### Computed density and lattice parameter c of crystals of space group P1 that contain nitrogen

For 11 crystals of space group P1 that contain nitrogen, the density and lattice parameter c were calculated with PET-MAD-S 1.6 using UPET, and the results are collected in the table.

```
crystal	density (g/cm³)	c (Å)
AlIn5SbAs3PN	5.412	7.178
Al3Ga5P4N4	4.180	7.023
Al5Ga3P4N4	3.622	7.008
AlIn5SbAs3N2	5.795	6.985
Al3GaPN3	3.674	6.657
Mg4SiGe2SnN8	4.339	6.653
Mg4Si2GeSnN8	4.051	6.615
MgZn3Si4N8	4.455	6.304
Al4B2P5N	2.671	6.119
HfSi4GeN8	5.272	5.810
TaNbN	11.877	5.322
```

In this table, the density and the lattice parameter c showed no clear relation. The highest density in the table was found for TaNbN (11.877 g/cm³), the lowest density for Al4B2P5N (2.671 g/cm³).

We did not determine whether every crystal in the list can be made. Some of them exist only on paper, and calculations of this kind do not decide the question.